## Crystals of two elements: band gap, volume per atom and density

For 15 crystals of two elements I ran RPBE+D3 calculations in GPAW. The table gives the resulting band gap, volume per atom and density. The mean atomic mass is not a calculated result. It follows from the formula.

```
crystal,band gap (eV),volume per atom (Å³),density (g/cm³),mean atomic mass (u)
SiO2 (rutile),5.0,8.1,4.1,20.03
InSb (wurtzite),0.0,35.6,5.5,118.29
Li3N (P6_3/mmc),1.3,8.4,1.7,8.71
AlP (zinc blende),1.7,20.7,2.3,28.98
Li3Bi (P6_3/mmc),0.4,20.4,4.7,57.45
BP (R-3m),0.8,11.8,2.9,20.89
In2Au (antifluorite),0.0,24.6,9.6,142.20
SiC (Cm),0.0,10.6,3.1,20.05
AlP (R-3m),0.7,21.2,2.3,28.98
CaO (rock salt),3.8,14.2,3.3,28.04
BaB6 (Pm-3m),0.0,11.2,4.3,28.88
AgCl (rock salt),1.1,22.3,5.3,71.66
Be2Si (antifluorite),0.0,12.1,2.1,15.37
InSb (zinc blende),0.0,35.6,5.5,118.29
InTe (R3m),0.3,36.6,5.5,121.21
```

The volume per atom ranges from 8.1 Å³ for SiO2 to 36.6 Å³ for InTe. Where the volume per atom is larger, the mean atomic mass is mostly higher as well.

Be2Si and SiC go against this. Be2Si has the larger volume per atom (12.1 Å³ against 10.6 Å³), yet its mean atomic mass is lower: 15.37 u against 20.05 u. The 4 crystals that contain indium have a mean volume per atom of 33.1 Å³. The others average 14.6 Å³. Band gaps calculated with RPBE+D3 are usually smaller than measured ones.